**Table of lattice parameter b and band gap for crystals of space group Pnna**

This table collects the calculated lattice parameter b and band gap of 6 crystals of space group Pnna. All values come from PBEsol calculations carried out in the unnamed plane-wave code.

<table>
<tr><th>crystal</th><th>b (Å)</th><th>band gap (eV)</th></tr>
<tr><td>NbAsO4</td><td>11.700</td><td>2.43</td></tr>
<tr><td>InCl2</td><td>9.862</td><td>2.47</td></tr>
<tr><td>NbSbO4</td><td>11.817</td><td>2.49</td></tr>
<tr><td>NbBiO4</td><td>11.659</td><td>2.97</td></tr>
<tr><td>AlCl2</td><td>9.550</td><td>3.18</td></tr>
<tr><td>GaCl2</td><td>9.462</td><td>3.40</td></tr>
</table>

Crystals with a larger lattice parameter b tend to have a smaller band gap. One departure from the tendency involves NbSbO4 and NbAsO4. Although NbSbO4 has the larger lattice parameter b of the two, at 11.817 Å against 11.700 Å, its band gap of 2.49 eV is larger than the 2.43 eV of NbAsO4. The series AlCl2 3.18 eV, GaCl2 3.40 eV, InCl2 2.47 eV shows no steady trend in band gap down the group. With lattice parameters b of 11.700 Å and 11.659 Å, NbAsO4 and NbBiO4 are hardly distinguishable by lattice parameter b, yet the band gap is 2.43 eV for the one and 2.97 eV for the other.